**Calculated change in volume per atom and distance to the site's neighbours of point defects in crystals that contain chromium**

Calculations with r2SCAN, run in GPAW 26.7.0, supplied the change in volume per atom and distance to the site's neighbours of the 11 point defects in crystals that contain chromium collected in the table below.

| crystal | crystal structure | defect | change in volume (%) | mean distance to neighbours (Å) |
|---|---|---|---|---|
| NbCrN | P4/nmm | 25% Bi | 7.11 | 2.369 |
| MgCr2O4 | I4_1/amd | Bi-doped, cell of 28 atoms | 5.72 | 2.183 |
| VCrSiC | R3m | 25% Ta | 3.02 | 2.149 |
| Cr3Si | Pm-3n | Sb-doped, cell of 32 atoms | 2.38 | 2.613 |
| TiCrC2 | R-3m | Ta-doped, cell of 28 atoms | 1.33 | 2.162 |
| TiCrP | P-62m | 11.1% As | 1.30 | 2.370 |
| Cr2CdSe4 | spinel | In-doped, cell of 28 atoms | 1.05 | 2.614 |
| NaCrS2 | R-3m | 12.5% P | 0.71 | 2.362 |
| VCrWN3 | P3m1 | 16.7% C | 0.22 | 2.101 |
| Cr3Ir | Pm-3n | 25% Ru | -0.28 | 2.566 |
| TaCrAlC | P-3m1 | 25% Ti | -0.72 | 2.078 |

TaCrAlC with 25% Ti has the smallest distance to the site's neighbours in the table (2.078 Å), and In-doped Cr2CdSe4 the largest (2.614 Å). No consistent relation between the change in volume per atom and the distance to the site's neighbours emerges from these values. A mean distance to the site's neighbours of 2.130 Å for the 3 crystals that contain carbon stands against 2.397 Å for all the others.